**Values of band gaps in a set of crystals that contain gallium**

We calculated the band gaps of 16 crystals that contain gallium with LDA, using VASP, and list them in the following table. The geometries come from a prior relaxation with r2SCAN+D3(BJ). Mean atomic masses follow directly from the formulas and are not calculation results.

```
crystal	mean atomic mass (u)	band gap (eV)
Ga2CdBi2 (Cmmm)	134	0.00
GaHgSeS (P-6m2)	95	0.00
Al5Ga2InTe3Se5 (Pm)	73	0.80
Al5Ga3Te3Se3S2 (Pm)	64	0.88
NbGaSe2S2 (Pm)	64	0.00
AlGa2In5Te3Se5 (Pm)	95	0.24
Ga8Te3Se3S2 (Pm)	78	0.52
Ga2TeSe (P6_3mc)	87	0.39
Ga2CdPb2 (Cmmm)	133	0.00
Ga2SeS (P3m1)	63	1.07
GaIn3Se3S (P3m1)	85	0.35
AlGa2BP4 (Pmm2)	38	0.94
Ga4In2Se3S3 (Cm)	70	0.78
GaAgSeS (P-6m2)	72	0.00
Ga8Se5S3 (P3m1)	66	0.94
AlGa2Au3Se3S3 (Cm)	91	0.00
```

A larger band gap mostly goes with a lower mean atomic mass, though not in every case. Exceptions exist. One is Ga8Te3Se3S2, whose band gap of 0.52 eV is larger than the 0.00 eV of NbGaSe2S2, while its mean atomic mass of 78 u is higher than the 64 u of NbGaSe2S2.